Screening of crystals that contain magnesium: minimum direct gaps

Calculations with B3LYP in VASP 6.6.1 provided the minimum direct gaps of 12 crystals that contain magnesium, which are presented in the following table. The calculations were performed on structures that had been relaxed with PBEsol beforehand. The column for mean atomic mass is derived from the chemical formulae rather than from the calculations.

```
crystal            mean atomic mass (u)  minimum direct gap (eV)
MgHgTeSe (R3m)                    107.9                    0.744
MgSnN2 (P3m1)                      42.8                    1.143
MgZn4CdO6 (P3m1)                   41.2                    2.121
SrMg2As2 (P-3m1)                   57.2                    2.921
Mg2Zn3Se2S3 (R3m)                  49.9                    3.385
MgRh2O4 (spinel)                   42.0                    3.443
Mg4CdO5 (I-4m2)                    29.0                    3.766
Mg5Se2S3 (R3m)                     37.6                    4.260
Mg2TiO4 (Imma)                     22.9                    4.557
Y2MgGeO6 (P4/mmm)                  37.1                    4.959
MgS (P6_3mc)                       28.2                    5.013
MgO (rock salt)                    20.2                    6.941
```

Crystals with a higher mean atomic mass tend to have a smaller minimum direct gap, although the trend is not without exceptions. SrMg2As2 and MgSnN2 go against this tendency. SrMg2As2 has the higher mean atomic mass of the two (57.2 u against 42.8 u). Yet its minimum direct gap is larger: 2.921 eV against 1.143 eV. The minimum direct gap ranges from 0.744 eV for MgHgTeSe to 6.941 eV for MgO.